For 10 crystals of two elements, densities were calculated with PBE using VASP and are tabulated below. The mean atomic mass requires no calculation, only the formula.

```
crystal             mean atomic mass (u)  density (g/cm³)
GaOs3 (Cu3Au type)                 160.1            18.23
W3Ge2 (R-3m)                       139.4            14.41
WMo2 (P4/nmm)                      125.2            13.03
RuBi (rock salt)                   155.0            12.04
Zn2O (P3m1)                         48.9             5.81
BaNd (rock salt)                   140.8             4.95
MnSi3 (P4/mmm)                      34.8             4.11
Si5Ge2 (P6/mmm)                     40.8             4.04
SiGe4 (Cmmm)                        63.7             4.01
SrP10 (Fm-3m)                       36.1             2.59
```

Crystals with a higher mean atomic mass mostly have a higher density. Compared with W3Ge2, RuBi has the higher mean atomic mass (155.0 u against 139.4 u), yet its density of 12.04 g/cm³ is lower than the 14.41 g/cm³ of W3Ge2. The volume per atom of RuBi is 21.39 Å³, against 16.06 Å³ for W3Ge2. This is why RuBi is less dense than W3Ge2 despite its heavier atoms.